**Results for crystals that contain tellurium: minimum direct gaps**

This memo collects calculated minimum direct gaps for 10 crystals that contain tellurium. The calculations were run with PW91 in PySCF. Structural relaxation was done in advance with PBEsol, and these calculations start from the relaxed structures. Unlike the other columns, the mean atomic mass comes from the formula alone, not from the calculations.

```
crystal       structure  minimum direct gap (eV)  mean atomic mass (u)
Cd4Te2SeS            Pm                      0.2                   102
GeSnTeSe            R3m                      0.2                    99
GaCuTe2           I-42d                      0.3                    97
ZnCdTe2            P3m1                      0.8                   108
In2TeS           Pmn2_1                      1.2                    97
ScCoTe     half-Heusler                      1.3                    77
Na2Te      antifluorite                      2.0                    58
K2Te       antifluorite                      2.3                    69
CaTe          rock salt                      2.6                    84
TeO2         P2_12_12_1                      2.9                    53
```

The minimum direct gap and the mean atomic mass mostly move in opposite directions. A crystal with a larger minimum direct gap usually has a lower mean atomic mass. One exception: ZnCdTe2 has a larger minimum direct gap than GeSnTeSe (0.8 eV against 0.2 eV), while the mean atomic mass of ZnCdTe2 is higher (108 u against 99 u).